Change in volume per atom and distance to the site's neighbours for a set of point defects in crystals that contain gallium

The table lists the change in volume per atom and distance to the site's neighbours of 12 point defects in crystals that contain gallium, calculated with MACE-MPA-0 in MACE 0.3.16.

| crystal | crystal structure | defect | change in volume (%) | mean distance to neighbours (Å) |
|---|---|---|---|---|
| Al4GaSb3P2 | R3m | Te-doped, cell of 30 atoms | 2.70 | 2.769 |
| Ga4CdBi4S | Cm | Zn-doped, cell of 30 atoms | -0.23 | 2.733 |
| Ga2AsP | R3m | 14.3% Te | 1.79 | 2.679 |
| GaAlSb2 | P3m1 | 11.1% Si | -0.42 | 2.629 |
| Al2GaInO6 | P-3m1 | 16.7% Cl | 15.57 | 2.608 |
| GaCuTe2 | I-42d | Co-doped, +1.6% biaxial strain in the (001) plane, cell of 32 atoms | -0.20 | 2.570 |
| GaAs | Pa-3 | 12.5% Ge | -0.07 | 2.537 |
| Y2ScGaN4 | R-3m | 25% Ca | 0.60 | 2.489 |
| GaP | zinc blende | Ge-doped, cell of 32 atoms | 0.07 | 2.394 |
| AlGaCu2O4 | C2/m | Cd-doped, +2.4% biaxial strain in the (10-10) plane, cell of 32 atoms | 3.77 | 2.201 |
| AlGaInN3 | Cm | Zn-doped, cell of 24 atoms | -1.86 | 2.036 |
| AlGaO3 | Cm | 25% Ge | 1.50 | 1.813 |

There is no obvious connection here between the change in volume per atom and the distance to the site's neighbours. Of the crystals listed, 3 contain oxygen. Their mean change in volume per atom is 6.95 %, while that of the others is 0.26 %.